For 7 crystals that contain mercury, the elastic constant C44, longitudinal speed of sound and Poisson's ratio below were calculated with r2SCAN in VASP 6.6.1.

```
crystal,structure,C44 (GPa),longitudinal speed of sound (km/s),Poisson's ratio
KHgSb,P6_3/mmc,10,2.78,0.2347
Hg2TeSe,R3m,11,2.82,0.3636
MgHg2Te2Se,P3m1,12,3.04,0.3568
Cd2HgTeS2,P3m1,12,3.44,0.3717
MgHg3Se2S2,R3m,13,3.36,0.3713
BaHg,CsCl type,16,2.45,0.2686
Hg2TeS,I-42d,22,2.96,0.3666
```

The longitudinal speed of sound is highest for Cd2HgTeS2 (3.44 km/s) and lowest for BaHg (2.45 km/s). The longitudinal speed of sound tends to be higher where the Poisson's ratio is higher. Hg2TeSe runs against this: its Poisson's ratio is higher than that of MgHg2Te2Se (0.3636 against 0.3568), but its longitudinal speed of sound is lower (2.82 km/s against 3.04 km/s). Mean longitudinal speed of sound: 3.25 km/s for the 3 crystals that contain sulfur, 2.77 km/s for the rest.